# Calculated band gap and electron affinity of films with (110) faces

For 12 films with (110) faces, the band gap and electron affinity were calculated with PBE+D3(BJ) using GPAW 26.7.0. The results are collected in the following table. The geometries were not relaxed in these calculations but taken from an earlier relaxation with PBEsol.

| crystal | crystal structure | film | band gap (eV) | electron affinity (eV) |
|---|---|---|---|---|
| CsCl(110) | CsCl type | 5.7 Å | 4.41 | 1.04 |
| C(110) | diamond | 3.8 Å, H-capped | 2.75 | 1.11 |
| K2SiF6(110) | Fm-3m | 11.5 Å | 6.89 | 1.41 |
| NaI(110) | rock salt | 9.0 Å | 3.30 | 2.38 |
| SiO2(110) | C222_1 | 4.3 Å | 5.51 | 2.81 |
| ZnS(110) | zinc blende | 3.8 Å | 3.11 | 2.96 |
| AlN(110) | rock salt | 8.6 Å | 1.05 | 3.49 |
| Zn3TeSe2(110) | – | 12 Å, Te at the surface | 1.44 | 3.59 |
| ZnSe(110) | – | 12 Å, Se at the surface | 1.79 | 3.86 |
| AlCuTe2(110) | I-42d | 8.5 Å | 0.86 | 4.14 |
| InCuSe2(110) | I-42d | 6.1 Å | 0.65 | 4.45 |
| AlP(110) | zinc blende | 9.7 Å | 1.00 | 4.73 |

The largest electron affinity in the table belongs to AlP(110), at 4.73 eV. The smallest belongs to CsCl(110), at 1.04 eV. On the whole, the band gap is smaller where the electron affinity is larger, though the tendency is not strict. The tendency does not hold for SiO2(110) and C(110). Although the electron affinity of SiO2(110) is larger (2.81 eV, compared with 1.11 eV), its band gap of 5.51 eV is larger than the 2.75 eV of C(110). The mean electron affinity is 4.12 eV among the 3 crystals that contain aluminium and 2.62 eV among those that do not.